Calculated values of maximum gap near the Fermi level and change in volume per atom across lithium-doped crystals

This table summarises the maximum gap near the Fermi level and change in volume per atom of 12 lithium-doped crystals. Each value comes from an r2SCAN+rVV10 calculation run in the unnamed plane-wave code.

```
crystal,crystal structure,defect,max. gap near the Fermi level (eV),change in volume (%)
Sb2Te3,R-3m,"Li-doped, cell of 35 atoms",0.52,-1.87
GaN,zinc blende,"Li-doped, cell of 32 atoms",2.01,0.34
AlN,zinc blende,"Li-doped, cell of 54 atoms",3.12,0.63
GeO2,rutile,"Li-doped, cell of 24 atoms",2.41,1.32
S,P3_221,"Li-doped, cell of 27 atoms",1.02,-0.94
Bi2SeO2,I4/mmm,"Li-doped, cell of 25 atoms",1.22,-0.36
InCuSe2,I-42d,"Li-doped, cell of 40 atoms",0.28,-1.32
SiC,P3m1,"Li-doped, cell of 70 atoms",1.14,0.67
SnSb2Te2Se2,R3m,"Li-doped, cell of 28 atoms",0.24,-2.10
SnS2,Fd-3m,"Li-doped, cell of 24 atoms",1.15,-1.35
CuSiO3,Pmma,"Li-doped, cell of 40 atoms",1.74,-1.29
Mg3Zn2CdO6,P31m,"Li-doped, cell of 36 atoms",2.15,-0.98
```

There is a broad tendency for a larger maximum gap near the Fermi level to go with a larger change in volume per atom. For Li-doped Mg3Zn2CdO6 and Li-doped SiC the pattern is reversed: Li-doped Mg3Zn2CdO6 has the larger maximum gap near the Fermi level (2.15 eV vs 1.14 eV) but the smaller change in volume per atom (-0.98 % vs 0.67 %). Li-doped SiC and Li-doped SnS2 have almost the same maximum gap near the Fermi level (1.14 eV and 1.15 eV) but clearly different values of change in volume per atom (0.67 % and -1.35 %). The change in volume per atom ranges from -2.10 % for Li-doped SnSb2Te2Se2 to 1.32 % for Li-doped GeO2.